The following table presents the densities of states near the Fermi level of 14 crystals that contain vanadium, as calculated with PBEsol using SIESTA 5.4.2. The calculations rest on crystal structures obtained beforehand by relaxation with r2SCAN. The mean atomic mass requires no calculation of the crystal, since it is fixed by the chemical formula.

```
crystal	mean atomic mass (u)	DOS within 0.2 eV of the Fermi level (states/eV per atom)
V3Sb2 (R-3m)	79	0.85
TaNbVN3 (P3m1)	61	0.59
VAu (P4/nmm)	124	1.14
VCu3 (Pmmn)	60	0.54
TiVWC2 (R3m)	61	0.44
Ta4VCN4 (Cm)	84	0.39
V2GaC (P6_3/mmc)	46	0.57
Hf3VC2N2 (R3m)	80	0.35
V5S4 (I4/m)	43	0.65
VPdGe (P4/nmm)	77	0.96
HfVSi (P4/nmm)	86	0.45
VGe2 (P6_222)	65	0.63
VW3MoC4N (Cm)	76	0.17
VBO3 (R-3c)	22	0.46
```

The values of the density of states near the Fermi level span the interval between 0.17 states/eV per atom, found for VW3MoC4N, and 1.14 states/eV per atom, found for VAu. Within this table, the mean atomic mass and the density of states near the Fermi level show no clear relation to each other.